## Densities of states near the Fermi level, computed for crystals of space group I4mm

We calculated densities of states near the Fermi level for 7 crystals of space group I4mm with PBE, using SIESTA, and put the results in the table below. All structures had already been relaxed with LDA before these calculations. Just to be clear, the mean atomic mass comes from the formula, not from the calculations.

```
crystal      DOS within 0.2 eV of the Fermi level (states/eV per atom)  mean atomic mass (u)
Al6CoCuMo                                                         0.45                 42.26
Al6CuRuMo                                                         0.39                 46.94
CaFe2AsP                                                          0.43                 51.53
TiNiCu                                                            0.45                 56.70
Al6CuIrMo                                                         0.40                 57.07
SrAlAg2Sb                                                         0.28                 90.42
Cd3Sn2TeSe4                                                       0.12                101.81
```

Crystals with a higher density of states near the Fermi level mostly have a lower mean atomic mass. It doesn't hold for TiNiCu compared with Al6CuRuMo. Its density of states near the Fermi level is higher (0.45 states/eV per atom against 0.39 states/eV per atom), yet its mean atomic mass, at 56.70 u, is higher than that of Al6CuRuMo, at 46.94 u. Take the 4 crystals that contain copper: mean density of states near the Fermi level 0.42 states/eV per atom. The others: mean density of states near the Fermi level 0.28 states/eV per atom.

Not all of these crystals are known to be makeable. Some exist only on paper, and calculations like these don't settle the question.